## Density of states near the Fermi level and mean nearest-neighbour distance of films with (111) faces

This table holds calculated density of states near the Fermi level and mean nearest-neighbour distance for 6 films with (111) faces. The method was PBEsol, and the program GPAW 26.7.0.

```
crystal,crystal structure,film,DOS within 0.2 eV of the Fermi level (states/eV per atom),mean nearest-neighbour distance (Å)
Cu(111),–,"10 Å, Cu at the surface",0.32,2.519
In4Au3Si2(111),–,"11 Å, Si at the surface",0.33,2.788
Al3Co(111),Cu3Au type,13.0 Å,0.45,2.566
Nb2Mo9(111),–,"10 Å, Nb at the surface",1.02,2.610
Nb9Ga2Sn(111),–,"7 Å, Ga at the surface",1.32,2.835
Zr(111),–,"10 Å, Zr at the surface",1.58,3.041
```

In general, the density of states near the Fermi level is higher where the mean nearest-neighbour distance is larger. In4Au3Si2(111) and Al3Co(111) do not follow the tendency. The mean nearest-neighbour distance is 2.788 Å for In4Au3Si2(111) and 2.566 Å for Al3Co(111), so larger for In4Au3Si2(111), while the density of states near the Fermi level of In4Au3Si2(111) (0.33 states/eV per atom) is lower than that of Al3Co(111) (0.45 states/eV per atom). The largest mean nearest-neighbour distance in the table is that of Zr(111), at 3.041 Å, and the smallest is that of Cu(111), at 2.519 Å.